The table lists ionisation energy, electron affinity and minimum direct gap for 14 films that contain indium, calculated with PBE in GPAW 26.7.0. These calculations start from structures relaxed with PBEsol.

```
crystal             crystal structure                     film  ionisation energy (eV)  electron affinity (eV)  minimum direct gap (eV)
ScGa2InO6(10-10)                P-3m1                   11.5 Å                   6.466                    4.57                      2.0
AlInSbN(11-20)                   P3m1                    3.9 Å                   4.910                    3.29                      1.6
GaInP2(100)                    Pmn2_1                    6.0 Å                   5.526                    4.37                      1.5
GaInAs2(11-20)                   P3m1                    6.2 Å                   5.209                    4.37                      1.3
Ga2In2Sb3As(11-20)                  –   9 Å, As at the surface                   4.880                    3.82                      1.1
In2TlP3(11-20)                   P3m1                    8.4 Å                   5.070                    3.99                      1.1
In2SbP(11-20)                     R3m                    8.7 Å                   4.722                    3.70                      1.0
AlIn2SbAs2(010)                  Imm2                    8.7 Å                   4.668                    3.95                      0.8
Ga2InBiSb2(11-20)                P3m1                    8.9 Å                   4.220                    3.69                      0.7
InAs(110)                           –  11 Å, As at the surface                   4.836                    4.16                      0.7
In3SbAsP(100)                    Imm2                   10.9 Å                   4.636                    4.10                      0.5
InSb(10-10)                  wurtzite                   15.9 Å                   4.349                    3.87                      0.5
InN(110)                  zinc blende                   10.6 Å                   5.191                    4.75                      0.5
In2TeC(11-20)                     R3m                    5.9 Å                   4.437                    4.12                      0.4
```

ScGa2InO6(10-10) has the largest minimum direct gap, 2.0 eV. In2TeC(11-20) has the smallest, 0.4 eV. Minimum direct gap and ionisation energy tend to rise together: where minimum direct gap is larger, ionisation energy is usually higher. An exception: In2SbP(11-20) has a larger minimum direct gap than InN(110) (1.0 eV, 0.5 eV), while its ionisation energy of 4.722 eV is lower than the 5.191 eV of InN(110).